## Density, formation energy and minimum optical phonon frequency of crystals of space group Amm2

Calculated density, formation energy and minimum optical phonon frequency are tabulated for 10 crystals of space group Amm2. Calculations were done with PBEsol in VASP 6.6.1. The mean atomic mass column is fixed by composition and is not a result of the calculations.

| crystal | density (g/cm³) | mean atomic mass (u) | formation energy (eV/atom) | min. optical phonon at Γ (cm⁻¹) |
|---|---|---|---|---|
| Ba2ScNbO6 | 6.024 | 50.9 | -3.186 | 88.3 |
| NbAlF8 | 3.174 | 27.2 | -3.173 | 21.2 |
| Zr3GeO8 | 6.016 | 39.5 | -2.989 | 24.7 |
| SrTi2PbO6 | 6.688 | 48.7 | -2.848 | 29.2 |
| Ba3CdO4 | 6.244 | 73.5 | -2.187 | -162.5 |
| ScPb2BiO6 | 8.716 | 76.4 | -1.662 | -59.8 |
| Al4PN3 | 2.974 | 22.6 | -0.984 | 144.8 |
| B4PN3 | 3.310 | 14.5 | -0.659 | 268.4 |
| Cd3PbSe4 | 5.825 | 107.5 | -0.450 | 10.3 |
| Ga4PN3 | 5.456 | 44.0 | -0.343 | 92.4 |

Where the mean atomic mass is higher, the minimum optical phonon frequency is usually lower. The trend is not followed by Ba2ScNbO6 and NbAlF8. The mean atomic mass of Ba2ScNbO6 is higher (50.9 u, against 27.2 u for NbAlF8), while the minimum optical phonon frequency of Ba2ScNbO6, at 88.3 cm⁻¹, is higher than the 21.2 cm⁻¹ of NbAlF8. The tendency is also broken by Cd3PbSe4 and Ba3CdO4. The mean atomic mass of Cd3PbSe4 is higher than that of Ba3CdO4 (107.5 u compared with 73.5 u), yet Cd3PbSe4 shows a higher minimum optical phonon frequency (10.3 cm⁻¹ compared with -162.5 cm⁻¹). The minimum optical phonon frequency ranges from -162.5 cm⁻¹ for Ba3CdO4 to 268.4 cm⁻¹ for B4PN3. For the series B4PN3 268.4 cm⁻¹, Al4PN3 144.8 cm⁻¹, Ga4PN3 92.4 cm⁻¹, one element is replaced by the next heavier member of its group each time. The minimum optical phonon frequency falls at every step. The mean minimum optical phonon frequency is 168.5 cm⁻¹ for the 3 crystals that contain phosphorus and -6.9 cm⁻¹ for all others. Negative frequencies in the table denote imaginary modes. They indicate that the structure is not stable in this form.